Films with (11-20) faces: calculated surface energy and mean nearest-neighbour distance

Listed are 13 films with (11-20) faces with their surface energy and mean nearest-neighbour distance, as calculated by PET-OMat-S in UPET 0.3.1.

```
crystal,crystal structure,film,surface energy (J/m²),mean nearest-neighbour distance (Å)
NaBiS2(11-20),R-3m,8.0 Å,0.341,2.6418
Co2PBr(11-20),P-6m2,8.1 Å,0.589,2.2327
CaCuP(11-20),P6_3/mmc,6.0 Å,1.155,2.4663
YCd2(11-20),P6/mmm,12.4 Å,0.930,3.0197
Al4InP5(11-20),R3m,7.8 Å,0.774,2.3663
RuMo(11-20),WC type,4.2 Å,2.504,2.5246
SrGaCu2(11-20),R-3m,8.5 Å,0.871,2.6170
AlIn2P3(11-20),P3m1,8.1 Å,0.620,2.4506
Ti4AlCdC2(11-20),P-6m2,6.1 Å,2.101,2.2260
VGe2Sb(11-20),R3m,5.4 Å,0.579,2.5333
ZnSiP2(11-20),R3m,3.8 Å,0.469,2.2106
CdPb3S4(11-20),R-3m,6.1 Å,0.395,2.6370
ZnNiSn2(11-20),P-3m1,8.3 Å,0.780,2.5510
```

A clear connection between the surface energy and the mean nearest-neighbour distance is not apparent in these data. Of the crystals listed, YCd2(11-20) has the largest mean nearest-neighbour distance, at 3.0197 Å, and ZnSiP2(11-20) the smallest, at 2.2106 Å.